### Crystals that contain scandium: volume per atom, formation energy and density

The numbers below are calculated, not measured: volume per atom, formation energy and density for 10 crystals that contain scandium, obtained with PBE in SIESTA. The mean atomic mass is listed for reference. It is fixed by the composition, not computed.

```
crystal      structure  mean atomic mass (u)  volume per atom (Å³)  formation energy (eV/atom)  density (g/cm³)
Ca2ScNbO6       P4/mmm                  31.4                 13.11                       -3.16              4.0
La4ScIn3O12        P-1                  56.9                 14.39                       -2.88              6.6
Sc4Se2SO3           C2                  41.8                 17.02                       -2.52              4.1
Sc2SnPbO6          R-3                  51.2                 14.82                       -2.39              5.7
Y2Sc3N5           Immm                  38.3                 12.90                       -2.00              4.9
YSc2InN4          Cccm                  43.7                 12.83                       -1.48              5.7
Sc2InN3           Immm                  41.1                 12.13                       -1.35              5.6
ScAlInN3            Cm                  38.1                 13.64                       -1.15              4.6
Sc5HfFeSb2        Amm2                  78.1                 21.70                       -0.52              6.0
ScNbGa2         P4/mmm                  69.3                 17.60                       -0.39              6.5
```

On the whole, mean atomic mass and density rise together here. Where the mean atomic mass is higher, the density is usually higher as well. Compare Sc4Se2SO3 with Y2Sc3N5. Although Sc4Se2SO3 has the higher mean atomic mass, 41.8 u against 38.3 u, its density of 4.1 g/cm³ is lower than that of Y2Sc3N5, 4.9 g/cm³. Sc4Se2SO3 is less dense than Y2Sc3N5 despite having heavier atoms. With a volume per atom of 17.02 Å³ against 12.90 Å³, the extra room explains the difference. If you sort by density, La4ScIn3O12 comes out on top with 6.6 g/cm³ and Ca2ScNbO6 at the bottom with 4.0 g/cm³.

Volumes calculated with PBE are usually slightly too large, and the densities slightly too low.